Below are 16 films with (010) faces. The mean nearest-neighbour distance, surface energy and work function shown for them are PBEsol results from the unnamed code.

\begin{tabular}{lrrrrr}
\hline
crystal & crystal structure & film & mean nearest-neighbour distance (Å) & surface energy (J/m²) & work function (eV) \\
\hline
Ti2CrN3(010) & Immm & 8.3 Å & 2.022 & 1.3 & 3.4 \\
Zr2SiGe(010) & Pmn2\_1 & 14.0 Å & 2.609 & 2.3 & 2.7 \\
Al3Cu(010) & C2/m & 7.0 Å & 2.608 & 1.2 & 4.2 \\
PdSe2(010) & Pa-3 & 15.0 Å & 2.466 & 0.4 & 4.9 \\
ZrTa(010) & Cmmm & 14.3 Å & 2.854 & 1.8 & 4.1 \\
NiPdSiGe(010) & Pmc2\_1 & 17.8 Å & 2.349 & 1.9 & 4.3 \\
CaZrCo4Si4(010) & C2/m & 7.6 Å & 2.337 & 2.4 & 4.3 \\
Al2Ru(010) & Fddd & 10.0 Å & 2.550 & 2.6 & 4.8 \\
TiNbCN(010) & C2/m & 7.7 Å & 2.070 & 3.2 & 3.6 \\
VCoCu(010) & Imm2 & 7.0 Å & 2.406 & 3.1 & 4.6 \\
CaGaPt(010) & Pnma & 6.6 Å & 2.638 & 1.1 & 3.4 \\
ZnCdO2(010) & Pmn2\_1 & 18.3 Å & 1.988 & 2.1 & 5.6 \\
Al5NiCu2Ag2(010) & Cm & 6.1 Å & 2.497 & 1.4 & 4.7 \\
TaW(010) & P2/m & 6.8 Å & 2.712 & 3.2 & 4.8 \\
PtSi(010) & Pnma & 7.2 Å & 2.370 & 1.7 & 4.9 \\
Li2Ga(010) & Cmcm & 9.4 Å & 2.689 & 1.3 & 3.6 \\
\hline
\end{tabular}

Sorting by work function does not sort the mean nearest-neighbour distance. The two look unrelated in this set of crystals. ZrTa(010) has the largest mean nearest-neighbour distance here, 2.854 Å. ZnCdO2(010) has the smallest, 1.988 Å.